In the table, 15 films that contain arsenic are given with their surface energy and mean nearest-neighbour distance, which were obtained from PET-MAD-S 1.6 calculations in UPET 0.3.1.

| crystal | crystal structure | film | surface energy (J/m²) | mean nearest-neighbour distance (Å) |
|---|---|---|---|---|
| Al3AsP2(11-20) | P3m1 | 9.8 Å | 0.93 | 2.36 |
| Al2AsP(100) | P-4m2 | 6.0 Å | 0.96 | 2.38 |
| YAsO4(001) | I4_1/a | 8.4 Å | 0.90 | 1.80 |
| Al4InAs3P2(11-20) | R3m | 4.0 Å | 0.64 | 2.36 |
| Al4AsP3(010) | Cm | 9.8 Å | 0.95 | 2.35 |
| AlInSbAs(11-20) | P3m1 | 10.9 Å | 0.54 | 2.54 |
| Ga2SbAs(11-20) | R3m | 6.3 Å | 0.60 | 2.49 |
| Ga2In2As3P(11-20) | R3m | 4.1 Å | 0.48 | 2.42 |
| CaAgAs(11-20) | P6_3/mmc | 11.1 Å | 0.92 | 2.71 |
| In3As2P(11-20) | P3m1 | 4.3 Å | 0.51 | 2.55 |
| Ga3AlAs4(010) | Cm | 8.2 Å | 0.72 | 2.44 |
| GaAs(110) | zinc blende | 18.3 Å | 0.67 | 2.44 |
| Al4As3F3(010) | Cm | 5.9 Å | 0.62 | 2.04 |
| ZrCuSiAs(100) | P4/nmm | 3.6 Å | 1.41 | 2.46 |
| Ga5Sb2As2P(100) | Imm2 | 4.2 Å | 0.51 | 2.42 |

The highest surface energy in the table is found for ZrCuSiAs(100) (1.41 J/m²), the lowest for Ga2In2As3P(11-20) (0.48 J/m²). The mean nearest-neighbour distance cannot be told from the surface energy here, since no clear relation between the two is found. Among the listed crystals, 4 contain indium. Their mean surface energy is 0.54 J/m², against 0.84 J/m² for the others.